Computed effective electron mass, effective hole mass and band gap for crystals that contain yttrium

Calculations with LAK in VASP were carried out for 9 crystals that contain yttrium. The resulting effective electron mass, effective hole mass and band gap are summarized in the table. The geometries used here had been obtained beforehand by relaxation with r2SCAN.

\begin{tabular}{lrrrr}
\hline
crystal & structure & electron mass (mₑ) & hole mass (mₑ) & band gap (eV) \\
\hline
LaYAl2O6 & R3 & 0.8 & 1.99 & 4.761 \\
LuYTaNbO8 & P2 & 3.6 & 1.83 & 4.118 \\
YScAl2O6 & P2\_1/c & 0.6 & 1.29 & 4.052 \\
LuYAl2O6 & P2\_1/c & 0.4 & 1.29 & 3.727 \\
YNbNi2Sn2 & R3m & 0.6 & 0.79 & 0.546 \\
Y3AlInN5 & Imm2 & 0.4 & 0.55 & 1.577 \\
CsYSe2 & R-3m & 0.5 & 0.53 & 2.353 \\
YSc4InN6 & Cm & 0.3 & 0.43 & 1.051 \\
Y5GaN6 & Amm2 & 0.3 & 0.43 & 1.306 \\
\hline
\end{tabular}

Crystals with a larger band gap tend to have a larger effective hole mass as well. An exception to this tendency is provided by CsYSe2 and YNbNi2Sn2: CsYSe2 has the larger band gap of the two (2.353 eV against 0.546 eV), yet its effective hole mass (0.53 mₑ) is smaller than that of YNbNi2Sn2 (0.79 mₑ). The band gap is largest for LaYAl2O6 (4.761 eV) and smallest for YNbNi2Sn2 (0.546 eV). When the table is divided into the 4 crystals that contain oxygen and the others, mean band gaps of 4.165 eV and 1.367 eV are found, respectively.